Crystals of three elements: mean nearest-neighbour distance and density

The table lists the mean nearest-neighbour distance and density of 9 crystals of three elements, calculated with PET-OMAD-S in UPET 0.3.1. The mean atomic mass needs no calculation beyond the formula.

```
crystal           mean nearest-neighbour distance (Å)  mean atomic mass (u)  density (g/cm³)
NaAlO2 (Fd-3m)                                 2.1211                 20.49              2.1
ZrTiN2 (P3m1)                                  2.1743                 41.78              6.6
Ni6Si2B (P-62m)                                2.2122                 46.57              7.8
KTaO3 (R-3)                                    2.0818                 53.61              5.9
V2CoSe4 (C2/m)                                 2.3917                 68.10              7.1
ZrTiNb (P-6m2)                                 2.7694                 77.33              6.9
Hf2NbN3 (P-3m1)                                2.2153                 81.98             12.3
ZnWSe4 (P-42_1m)                               2.4246                 94.18              7.2
Sb4Te5Se (C2/m)                                3.0049                120.40              6.6
```

Mean nearest-neighbour distance and mean atomic mass tend to rise together, with a larger mean nearest-neighbour distance mostly paired with a higher mean atomic mass. One exception is ZrTiN2. Its mean nearest-neighbour distance is larger than that of KTaO3, 2.1743 Å against 2.0818 Å, but its mean atomic mass is lower, 41.78 u against 53.61 u. Sb4Te5Se has the largest mean nearest-neighbour distance, 3.0049 Å, and KTaO3 the smallest, 2.0818 Å.